## Table of density, lattice parameter a and formation energy for crystals of space group Pmmn that contain silicon

r2SCAN calculations in GPAW give the density, lattice parameter a and formation energy of the 6 crystals of space group Pmmn that contain silicon listed here.

```
crystal,density (g/cm³),a (Å),formation energy (eV/atom)
Hf2SiC,10.5,3.2667,-0.73
Nb2SiC,6.6,3.1314,-0.39
NiSi,6.3,2.9791,-0.40
TiVSiGe,5.7,3.5118,-0.36
Zr2SiC,5.7,3.3242,-0.77
CoNiSi4,5.0,3.7747,-0.41
```

At 3.7747 Å, the lattice parameter a of CoNiSi4 is the largest in the table. At 2.9791 Å, that of NiSi is the smallest. Lattice parameter a and density tend to move in opposite directions, a larger lattice parameter a mostly paired with a lower density. Hf2SiC and NiSi run against this: Hf2SiC has the larger lattice parameter a (3.2667 Å against 2.9791 Å), yet its density is higher (10.5 g/cm³ against 6.3 g/cm³).